Maximum shift of a host atom and outward shift of the neighbours across aluminium vacancies

What follows are the calculated maximum shift of a host atom and outward shift of the neighbours of 14 aluminium vacancies. The method was MEAM, and the program was LAMMPS.

| crystal | crystal structure | defect | max. shift of a host atom (Å) | mean outward shift of neighbours (Å) |
|---|---|---|---|---|
| AlFe3 | Cu3Au type | Al vacancy, cell of 31 atoms | 0.01 | 0.015 |
| Al | hcp | Al vacancy, cell of 47 atoms | 0.03 | -0.019 |
| AlPt | CsCl type | Al vacancy, cell of 31 atoms | 0.04 | -0.028 |
| AlFe | CsCl type | Al vacancy, cell of 31 atoms | 0.05 | -0.012 |
| MgAl2 | cubic Laves | Al vacancy, cell of 47 atoms | 0.07 | -0.063 |
| Al2Ni | P-3m1 | Al vacancy, cell of 26 atoms | 0.09 | -0.029 |
| TiAl2 | Cmmm | Al vacancy (site 3 of 3), cell of 35 atoms | 0.10 | -0.015 |
| Al3Ni2 | P-3m1 | Al vacancy (6-fold site), cell of 29 atoms | 0.11 | 0.112 |
| Al3Pt2 | P-3m1 | Al vacancy (6-fold site), cell of 44 atoms | 0.12 | -0.099 |
| AlN | rock salt | Al vacancy, +0.8% biaxial strain in the (111) plane, cell of 31 atoms | 0.14 | 0.136 |
| AlCo | CsCl type | Al vacancy, cell of 31 atoms | 0.17 | 0.170 |
| Al2Pt | antifluorite | Al vacancy, cell of 47 atoms | 0.21 | -0.210 |
| Ti3AlN4 | P-43m | Al vacancy, cell of 31 atoms | 0.58 | 0.581 |
| Al3Ni | Cmmm | Al vacancy (next to 8 Al and 4 Ni), cell of 31 atoms | 1.34 | -0.153 |

The maximum shift of a host atom spans a range from 0.01 Å for the Al vacancy in AlFe3 to 1.34 Å for the Al vacancy in Al3Ni. For this set of crystals, the maximum shift of a host atom does not track the outward shift of the neighbours.